### Calculated maximum zone-centre phonon frequency without LO shift, density and elastic constant C44 of crystals that contain oxygen

For 9 crystals that contain oxygen, the maximum zone-centre phonon frequency without LO shift, density and elastic constant C44 were calculated with PET-OMat-S using UPET 0.3.1, and the results are collected below.

```
crystal             max. phonon at Γ, no LO shift (cm⁻¹)  density (g/cm³)  C44 (GPa)
Ba2TiTaO6 (P4/mmm)                                557.41            7.265      94.44
LaPb2BiO6 (R-3)                                   587.40            8.294      42.36
TiV2RuO6 (R3)                                     611.62            5.394      42.22
Sc2FeBiO6 (R3)                                    616.10            5.978      62.46
LaTi2PbO6 (R32)                                   658.49            7.134      42.96
WTeO2 (P4/mmm)                                    683.23            6.794      24.15
WTeO6 (P4/mmm)                                    895.02            5.973      76.54
Hf2SiSnO8 (I-4m2)                                 916.21            7.189      53.05
WMoO6 (Fm-3m)                                     963.73            5.525      67.68
```

Ba2TiTaO6 has the highest elastic constant C44 (94.44 GPa) and WTeO2 the lowest elastic constant C44 (24.15 GPa). No clear trend connects elastic constant C44 with maximum zone-centre phonon frequency without LO shift in this set.